### Calculated band gap and formation energy of crystals of four elements

The table below lists the band gap and formation energy of 7 crystals of four elements, calculated with r2SCAN in VASP. Unlike the other columns, the mean atomic mass comes from the chemical formula, not from the calculations.

```
crystal,structure,mean atomic mass (u),band gap (eV),formation energy (eV/atom)
Sc2AlGaO6,P-6m2,28.3,3.8,-3.297
CaPbC2O6,R-3,36.7,4.6,-1.996
Cs2Tl2Br3Cl3,Fmm2,102.1,0.9,-1.475
Ga2In3AsN4,Imm2,61.5,0.0,-0.174
Ge3SnPb3C,Cm,121.3,0.0,0.503
Ta2NbVSe8,P-1,94.8,0.0,-0.795
Mg3Zn2Cd3S8,Pm,49.8,2.4,-1.152
```

Where the formation energy is higher, the band gap is usually smaller. Not every pair follows this. For CaPbC2O6 and Sc2AlGaO6 the formation energy is -1.996 eV/atom and -3.297 eV/atom, and the band gap is 4.6 eV and 3.8 eV, so CaPbC2O6 has the higher formation energy but the larger band gap.